# Computed band gap, Poisson's ratio, transverse speed of sound and longitudinal speed of sound of selected crystals that contain tellurium

The table below lists the band gap, Poisson's ratio, transverse speed of sound and longitudinal speed of sound of 6 crystals that contain tellurium. All values were calculated with r2SCAN in VASP 6.6.1.

| crystal | structure | band gap (eV) | Poisson's ratio | transverse speed of sound (km/s) | longitudinal speed of sound (km/s) |
|---|---|---|---|---|---|
| Hg6TeS5 | P31m | 0.0 | 0.380 | 1.37 | 3.115 |
| HgCdTe2 | P4/mmm | 0.0 | 0.320 | 1.62 | 3.152 |
| Cd4TeSe3 | Pmm2 | 0.8 | 0.360 | 1.64 | 3.515 |
| LaTe | rock salt | 0.0 | 0.325 | 1.91 | 3.735 |
| SrTe | rock salt | 2.2 | 0.236 | 2.18 | 3.702 |
| BeTe | wurtzite | 2.6 | 0.213 | 2.91 | 4.814 |

Crystals with a larger band gap mostly have a higher transverse speed of sound as well, though this is a tendency and not a strict rule. The trend does not hold for Cd4TeSe3 and LaTe. The band gap is 0.8 eV for Cd4TeSe3 and 0.0 eV for LaTe, while the transverse speed of sound is 1.64 km/s and 1.91 km/s respectively, so the transverse speed of sound of Cd4TeSe3 is lower.